Each row of the table is one of 8 crystals that contain calcium, and the columns give its birefringence, transverse speed of sound and minimum optical phonon frequency. The numbers were calculated in VASP with PBEsol.

<table>
<tr><th>crystal</th><th>structure</th><th>birefringence, extraordinary less ordinary index</th><th>transverse speed of sound (km/s)</th><th>min. optical phonon at Γ (cm⁻¹)</th></tr>
<tr><td>CaZrO3</td><td>cubic perovskite</td><td>0.00</td><td>4.500</td><td>-177.0</td></tr>
<tr><td>CaTeO4</td><td>I4_1/a</td><td>0.01</td><td>2.524</td><td>89.2</td></tr>
<tr><td>Ca3AsBr3</td><td>Pm-3m</td><td>0.00</td><td>2.607</td><td>38.7</td></tr>
<tr><td>Ca2ZrTiO6</td><td>P4mm</td><td>-0.09</td><td>3.116</td><td>92.9</td></tr>
<tr><td>Ca3AsI3</td><td>Pm-3m</td><td>0.00</td><td>2.231</td><td>23.0</td></tr>
<tr><td>Na3CaLuSe4</td><td>P-43m</td><td>0.00</td><td>1.634</td><td>35.7</td></tr>
<tr><td>Sr2CaMoO6</td><td>Fm-3m</td><td>0.00</td><td>2.798</td><td>-187.9</td></tr>
<tr><td>CaCrO4</td><td>I4_1/amd</td><td>0.12</td><td>3.039</td><td>63.4</td></tr>
</table>

The minimum optical phonon frequency ranges from -187.9 cm⁻¹ for Sr2CaMoO6 to 92.9 cm⁻¹ for Ca2ZrTiO6. The birefringence and the minimum optical phonon frequency do not follow each other in any clear way here.

Negative entries in the phonon frequency table are how we record imaginary frequencies. An imaginary frequency means the structure is not stable in this form.